Crystals of space group R3m that contain arsenic and their formation energy and lattice parameter a

The table lists 8 crystals of space group R3m that contain arsenic. For each one it gives the formation energy and lattice parameter a. All values were calculated with r2SCAN in the unnamed code.

```
crystal      formation energy (eV/atom)  a (Å)
Ga2In2Sb3As                      -0.213  4.413
Ga2In5As7                        -0.383  4.234
In4AsP3                          -0.375  4.212
Ga2In2AsP3                       -0.410  4.054
Al4AsP3                          -0.714  3.908
Ga4AsP3                          -0.502  3.892
Ga2In2AsN3                       -0.168  3.556
B4AsP3                           -0.375  3.252
```

B4AsP3 has the smallest lattice parameter a of all entries. Ga2In2Sb3As has the largest lattice parameter a. The formation energy does not tell you much about the lattice parameter a here. We see no clear trend.

Split the table into two groups. The 5 crystals that contain indium have a mean lattice parameter a of 4.094 Å. The rest have a mean of 3.684 Å. Going down a group gives this series: B4AsP3 3.252 Å, Al4AsP3 3.908 Å, Ga4AsP3 3.892 Å, In4AsP3 4.212 Å. The lattice parameter a shows no steady rise or fall.